## Band gap, lattice parameter a and elastic constant C11 of crystals of space group R-3m that contain oxygen

For 12 crystals of space group R-3m that contain oxygen, band gap, lattice parameter a and elastic constant C11 were calculated with HSE06, using the unnamed code.

```
crystal    band gap (eV)   a (Å)  C11 (GPa)
LaAgO2               4.2  3.8128      154.0
Ca2AuBrO2            4.1  3.8000       99.4
LuSiO                1.3  3.7223      225.5
CuBiO2               1.7  3.7036      146.9
ScSiO                0.8  3.6015      230.5
YCuO2                3.9  3.5266      194.4
InCuO2               1.7  3.3102      193.9
CuScO2               3.6  3.2228      227.7
PdIrO2               0.0  3.1255      293.2
GaAgO2               2.0  2.9973      252.0
AlGaAu2O4            1.4  2.9602      289.8
AlGaCu2O4            2.9  2.9172      280.6
```

The elastic constant C11 is highest for PdIrO2, at 293.2 GPa, and lowest for Ca2AuBrO2, at 99.4 GPa. The elastic constant C11 and the lattice parameter a tend to move in opposite directions: a higher elastic constant C11 mostly comes with a smaller lattice parameter a. LuSiO does not fit this trend. Its elastic constant C11 is higher than that of InCuO2 (225.5 GPa against 193.9 GPa), yet its lattice parameter a is larger (3.7223 Å against 3.3102 Å). Averaged over the 3 crystals that contain gallium, the elastic constant C11 is 274.1 GPa. The remaining crystals average 196.2 GPa.

Calculations of this kind leave open whether all these crystals can be made. Some exist only on paper.